For 7 crystals of space group C2/m that contain carbon we calculated the Debye temperature and mean nearest-neighbour distance with PET-MAD-S 1.6, using UPET. The results are collected in the table below.

```
crystal   elastic Debye temperature (K)  mean nearest-neighbour distance (Å)
Hf6Al2CN                         364.31                                 2.37
HfTaC2                           492.68                                 2.25
Hf6C5                            471.45                                 2.23
TiTa5C6                          508.88                                 2.21
HfTa3C2                          391.54                                 2.20
Ti2WMoC4                         633.96                                 2.16
Ti3CN2                           876.72                                 2.11
```

Sorting by mean nearest-neighbour distance and by Debye temperature gives broadly opposite orders, since crystals with a larger mean nearest-neighbour distance tend to have a lower Debye temperature. A counterexample: HfTaC2 (mean nearest-neighbour distance 2.25 Å, Debye temperature 492.68 K) and HfTa3C2 (mean nearest-neighbour distance 2.20 Å, Debye temperature 391.54 K). The mean nearest-neighbour distance of HfTaC2 is larger, yet its Debye temperature is higher.